The table lists outward shift of the neighbours and maximum shift of a host atom for 12 point defects in crystals that contain nitrogen. All values were calculated with MACE-MPA-0 in MACE.

<table>
<tr><th>crystal</th><th>crystal structure</th><th>defect</th><th>mean outward shift of neighbours (Å)</th><th>max. shift of a host atom (Å)</th></tr>
<tr><td>Al2GaBP3N</td><td>Amm2</td><td>Ga vacancy, cell of 31 atoms</td><td>0.329</td><td>0.56</td></tr>
<tr><td>AlGaInN3</td><td>P3m1</td><td>Ga vacancy (site 1 of 2), cell of 35 atoms</td><td>0.319</td><td>0.34</td></tr>
<tr><td>Al3Ga2InN6</td><td>Cm</td><td>Ga vacancy (site 1 of 2), cell of 35 atoms</td><td>0.231</td><td>0.38</td></tr>
<tr><td>YSc2InN4</td><td>I-4m2</td><td>Sc vacancy (site 1 of 2), +2.25% biaxial strain in the (001) plane, cell of 31 atoms</td><td>0.175</td><td>0.20</td></tr>
<tr><td>Sc2InN3</td><td>P-3m1</td><td>Sc vacancy, cell of 23 atoms</td><td>0.121</td><td>0.14</td></tr>
<tr><td>Ti4C3N</td><td>Pm-3m</td><td>Ti vacancy (next to 4 C and 2 N), cell of 31 atoms</td><td>0.068</td><td>0.08</td></tr>
<tr><td>Ti3CN2</td><td>P2_1/m</td><td>Ti vacancy (next to 2 C and 4 N), cell of 23 atoms</td><td>0.066</td><td>0.08</td></tr>
<tr><td>Si3Ge3N8</td><td>P-6</td><td>Si vacancy, cell of 27 atoms</td><td>0.055</td><td>0.18</td></tr>
<tr><td>Ni3N</td><td>P6_322</td><td>Ni vacancy, cell of 23 atoms</td><td>0.044</td><td>0.07</td></tr>
<tr><td>ZrHf2CN2</td><td>P-3m1</td><td>C-on-N antisite, cell of 24 atoms</td><td>-0.014</td><td>0.02</td></tr>
<tr><td>WMoN2</td><td>P6_3/mmc</td><td>N vacancy, cell of 31 atoms</td><td>-0.049</td><td>0.06</td></tr>
<tr><td>MoN</td><td>P6_3mc</td><td>N vacancy (site 2 of 2), cell of 31 atoms</td><td>-0.070</td><td>0.11</td></tr>
</table>

For the Ga vacancy in Al2GaBP3N, the maximum shift of a host atom is 0.56 Å. No other crystal in the table reaches this value. At the other end, the C-on-N antisite in ZrHf2CN2 has the smallest maximum shift of a host atom, 0.02 Å. The maximum shift of a host atom and the outward shift of the neighbours mostly rise together. Where the maximum shift of a host atom is larger, the outward shift of the neighbours is usually larger too. The tendency does not hold for every pair. For the N vacancy in MoN, the maximum shift of a host atom is larger than for the Ni vacancy in Ni3N (0.11 Å and 0.07 Å), but the outward shift of the neighbours is smaller (-0.070 Å and 0.044 Å). The comparison of the Si vacancy in Si3Ge3N8 with the Ti vacancy in Ti4C3N gives another exception. The Si vacancy in Si3Ge3N8 reaches the larger maximum shift of a host atom of the two, with 0.18 Å for the Si vacancy in Si3Ge3N8 and 0.08 Å for the Ti vacancy in Ti4C3N. For outward shift of the neighbours, the value of the Si vacancy in Si3Ge3N8 is smaller, with 0.055 Å for the Si vacancy in Si3Ge3N8 and 0.068 Å for the Ti vacancy in Ti4C3N. The 3 crystals that contain gallium have a mean maximum shift of a host atom of 0.43 Å. The other crystals have a mean maximum shift of a host atom of 0.10 Å.